**Computed defect formation energy and outward shift of the neighbours of point defects in crystals that contain sulfur**

For 14 point defects in crystals that contain sulfur, MACE-MPA-0+D3(BJ) calculations in MACE yield the defect formation energy and outward shift of the neighbours shown in the table.

```
crystal     crystal structure                                                                      defect  defect formation energy (eV)  mean outward shift of neighbours (Å)
W2Se3S                   P3m1                                  Se vacancy (site 1 of 3), cell of 23 atoms                         2.802                                 -0.12
Ga3InSe3S                P3m1                        Ga vacancy (next to 1 Ga and 3 Se), cell of 31 atoms                         2.458                                 -0.32
BPS4                     I222  P-on-S antisite, +2.4% biaxial strain in the (001) plane, cell of 36 atoms                         1.614                                 -0.01
ZrSnSeS3                 P3m1                                                Sn vacancy, cell of 23 atoms                         3.695                                  0.02
ZrHfSeS3                 P3m1                                                Zr vacancy, cell of 23 atoms                         6.098                                  0.17
WMoSe2S2                 P3m1                                   S vacancy (site 4 of 4), cell of 35 atoms                         3.671                                  0.07
ZrHf3Se3S5                 Pm                                   S vacancy (site 4 of 5), cell of 23 atoms                         3.783                                  0.14
WSeS                        –                                   S-on-Se antisite, sheet, cell of 36 atoms                        -0.570                                  0.03
In8Se5S3                   Pm                            S-on-Se antisite (site 1 of 5), cell of 32 atoms                        -0.238                                 -0.05
GaInSeS                 P-6m2                                          Se-on-S antisite, cell of 32 atoms                         0.122                                  0.04
MoSeS                    P3m1                                  Mo vacancy (site 1 of 4), cell of 35 atoms                         4.326                                 -0.13
FeS2                     Pnnm                                          S-on-Fe antisite, cell of 24 atoms                         2.249                                  0.12
SnS2                CdI2 type                                          S-on-Sn antisite, cell of 27 atoms                         3.926                                 -0.13
W2SeS3                  P-6m2                                   W vacancy (site 3 of 3), cell of 35 atoms                         4.335                                 -0.07
```

These results do not tie the defect formation energy to the outward shift of the neighbours in any consistent way. For the 3 crystals that contain zirconium, the outward shift of the neighbours averages 0.11 Å. The rest average -0.05 Å. Defect energies refer to neutral defects, with atoms exchanged with the pure elements.